The table lists the Young's modulus, lattice thermal conductivity at 300 K, volume per atom and transverse speed of sound of 10 crystals that contain mercury, calculated with PBEsol in the unnamed plane-wave code.

| crystal | Young's modulus (GPa) | lattice thermal conductivity at 300 K (W/(m K)) | volume per atom (Å³) | transverse speed of sound (km/s) |
|---|---|---|---|---|
| BeHg2S3 (Imm2) | 66.8 | 2 | 20.87 | 1.928 |
| GaCuHg2Se4 (I-4) | 55.7 | 2 | 24.86 | 1.707 |
| ZnHgSe2 (Pmn2_1) | 53.4 | 2 | 25.35 | 1.692 |
| MgHg2S3 (Imm2) | 44.8 | 2 | 24.33 | 1.657 |
| Hg6SeS5 (P3m1) | 42.1 | 1 | 25.94 | 1.409 |
| CdHgSeS (Pmm2) | 41.8 | 2 | 26.71 | 1.518 |
| Hg4SeS3 (Pmm2) | 41.8 | 1 | 26.19 | 1.397 |
| Cd3HgTe2Se2 (P3m1) | 37.5 | 2 | 31.17 | 1.474 |
| Hg5Te4Se (R3m) | 37.5 | 1 | 33.35 | 1.320 |
| Cd5HgTe4Se2 (P3m1) | 36.9 | 2 | 32.17 | 1.485 |

Crystals with a higher transverse speed of sound mostly had a higher lattice thermal conductivity at 300 K as well. The mean transverse speed of sound was 1.426 km/s for the 3 crystals that contain tellurium and 1.615 km/s for all other entries. The highest transverse speed of sound in the table belonged to BeHg2S3 (1.928 km/s), the lowest to Hg5Te4Se (1.320 km/s).